### Table of density of states near the Fermi level, maximum shift of a host atom and defect formation energy for point defects in crystals that contain hafnium

Calculations with PBEsol in VASP gave the density of states near the Fermi level, maximum shift of a host atom and defect formation energy of the 13 point defects in crystals that contain hafnium listed here.

```
crystal,crystal structure,defect,DOS within 0.4 eV of the Fermi level (states/eV per atom),max. shift of a host atom (Å),defect formation energy (eV)
ScHfSi,P6_3/mmc,"Sc vacancy, cell of 35 atoms",0.84,0.321,1.887
HfTaSi2,P4/mmm,"Hf-on-Ta antisite, cell of 32 atoms",0.49,0.037,-1.122
Hf3Ti3N4,R32,"Ti interstitial, cell of 41 atoms",0.44,1.597,5.182
Hf2TiSi6,C222,"Hf vacancy, cell of 35 atoms",0.43,0.152,4.254
HfTiN2,P4/mmm,"Ti vacancy, +2% biaxial strain in the (001) plane, cell of 31 atoms",0.39,0.142,2.849
Hf3Ti4TaSi8,Pm,"Hf-on-Ti antisite (site 3 of 4), cell of 32 atoms",0.38,0.055,-0.089
Zr3HfNbN5,Cm,"N vacancy (next to 1 Hf and 5 Zr), cell of 29 atoms",0.36,0.055,3.601
Hf2Ti2CN3,R3m,"Hf-on-Ti antisite (next to 6 N), cell of 32 atoms",0.31,0.044,-0.139
ZrHfN2,P4/nmm,"Hf-on-Zr antisite, cell of 32 atoms",0.30,0.037,-0.037
HfTiCN,P4/mmm,"Ti vacancy, cell of 31 atoms",0.23,0.155,4.853
Hf3C2N,I4/mmm,"C vacancy, cell of 29 atoms",0.22,0.106,1.525
ZrHfC2,P4/nmm,"C vacancy (next to 5 Hf and 1 Zr), cell of 31 atoms",0.20,0.074,1.413
ZrHfCN,R3m,"Zr vacancy, cell of 27 atoms",0.17,0.123,5.743
```

A larger maximum shift of a host atom mostly went together with a higher defect formation energy. Compared with the Zr vacancy in ZrHfCN, the Sc vacancy in ScHfSi had a larger maximum shift of a host atom, 0.321 Å against 0.123 Å, but a lower defect formation energy, 1.887 eV against 5.743 eV, contrary to the tendency. The energies listed were for neutral defects, where atoms were exchanged with the pure elements.